Below are 13 crystals that contain titanium with their mean nearest-neighbour distance, bulk modulus, Young's modulus and minimum optical phonon frequency. The values come from MACE-MPA-0 calculations in MACE.

| crystal | structure | mean nearest-neighbour distance (Å) | bulk modulus (GPa) | Young's modulus (GPa) | min. optical phonon at Γ (cm⁻¹) |
|---|---|---|---|---|---|
| Zr4Ti3N7 | C2/m | 2.1846 | 251 | 326.3 | 77 |
| ZrTiNbN3 | P3m1 | 2.1927 | 269 | 301.8 | 101 |
| TiTaNb2N4 | R-3m | 2.1608 | 314 | 299.7 | 12 |
| Ti3Al4W9 | C2 | 2.5613 | 228 | 280.8 | 67 |
| TiAlMoC | P6_3mc | 2.2585 | 196 | 269.2 | 81 |
| TiTaNbAl9 | Fmm2 | 2.6669 | 150 | 257.6 | 103 |
| Zr2TiSiO8 | Cmmm | 1.9005 | 208 | 254.0 | -111 |
| Zr2HfTiSi8 | Amm2 | 2.5480 | 143 | 244.9 | 120 |
| ZrTi3Si4 | Cmc2_1 | 2.4801 | 144 | 216.8 | 120 |
| TiVSi4 | Amm2 | 2.4609 | 126 | 216.4 | 150 |
| TiNb3O8 | P2/m | 2.0203 | 217 | 199.1 | 53 |
| HfTi2NiSi4 | Pm | 2.4373 | 153 | 141.2 | 102 |
| ZrTi2PtSi4 | Pm | 2.4915 | 146 | 141.1 | 74 |

- The highest minimum optical phonon frequency belongs to TiVSi4 (150 cm⁻¹) and the lowest to Zr2TiSiO8 (-111 cm⁻¹).
- The bulk modulus tends to fall as the minimum optical phonon frequency rises.
- The tendency does not hold for ZrTiNbN3 and Zr2TiSiO8. Although ZrTiNbN3 has the higher minimum optical phonon frequency of the two (101 cm⁻¹, -111 cm⁻¹), its bulk modulus of 269 GPa is higher than the 208 GPa of Zr2TiSiO8.
- Compare ZrTiNbN3 and HfTi2NiSi4: the minimum optical phonon frequency is 101 cm⁻¹ and 102 cm⁻¹, practically the same, but the bulk modulus is 269 GPa and 153 GPa.

A negative frequency in the table stands for an imaginary phonon mode, so the structure is not stable in the form considered.